Computed values: ionisation energy, electron affinity and minimum direct gap of single layers

The table below lists the ionisation energy, electron affinity and minimum direct gap of 6 single layers, all calculated with rSCAN in GPAW. Before these calculations, the crystal structures had been relaxed with r2SCAN+D3(BJ).

```
crystal  ionisation energy (eV)  electron affinity (eV)  minimum direct gap (eV)
GaTe                       5.57                    3.75                      2.3
ZrHfSe4                    5.97                    5.10                      0.9
Hf3Se5S                    6.05                    4.99                      1.9
GaSe                       6.12                    3.56                      2.7
MoS2                       6.20                    4.47                      1.8
Bi2Se3                     6.22                    5.03                      1.5
```

Comparing minimum direct gap and ionisation energy in this table, no clear relation between the two appears. Among these crystals, Bi2Se3 has the highest ionisation energy (6.22 eV). The lowest value, 5.57 eV, is found for GaTe.